Crystals that contain indium: minimum direct gaps

For 21 crystals that contain indium I calculated minimum direct gaps with PBE. The runs were done in GPAW 26.7.0, and the results are in the table. Structures were not relaxed at this level but taken from a PBEsol relaxation. Unlike the other columns, mean atomic mass follows from the formula and was not calculated.

| crystal | minimum direct gap (eV) | mean atomic mass (u) |
|---|---|---|
| ScInSi2O7 (C2) | 3.72 | 29.81 |
| InAlN2 (R-3m) | 2.39 | 42.45 |
| Al2InP3 (P3m1) | 1.96 | 43.62 |
| Sc2GaInN4 (P3m1) | 1.54 | 41.31 |
| AlGa2In2P5 (Cm) | 1.48 | 55.09 |
| Ga3InP4 (I-42m) | 1.46 | 55.99 |
| AlInCu2O4 (P-3m1) | 1.37 | 41.61 |
| NbInSn2O6 (P4/mmm) | 1.36 | 54.11 |
| NbInC2 (P6_3mc) | 1.28 | 57.94 |
| ScInN2 (Cmmm) | 1.28 | 46.95 |
| In6TeO12 (R-3) | 1.25 | 53.08 |
| ScIn2Cu3O6 (C2/m) | 1.15 | 46.77 |
| AlIn2AsP2 (I-4m2) | 0.94 | 65.58 |
| AlGaIn4P6 (P3m1) | 0.74 | 61.82 |
| Ga2InP3 (P3m1) | 0.71 | 57.86 |
| MgTiIn2N4 (P-6m2) | 0.58 | 44.73 |
| GaInN2 (Pmc2_1) | 0.57 | 53.14 |
| In8AsP7 (Fmm2) | 0.57 | 75.64 |
| AlInAs2 (P3m1) | 0.52 | 72.91 |
| Ga2InAs3 (C222_1) | 0.17 | 79.84 |
| Ga2In2As3P (Fmm2) | 0.17 | 78.10 |

For the 5 entries that contain arsenic, the average minimum direct gap comes to 0.47 eV, and for the remainder to 1.43 eV. As mean atomic mass goes up, minimum direct gap mostly goes down: entries with a higher mean atomic mass usually show a smaller minimum direct gap. The tendency breaks for Ga3InP4 and MgTiIn2N4. Although the mean atomic mass of Ga3InP4 (55.99 u) is higher than that of MgTiIn2N4 (44.73 u), the minimum direct gap of Ga3InP4 (1.46 eV) is larger than that of MgTiIn2N4 (0.58 eV).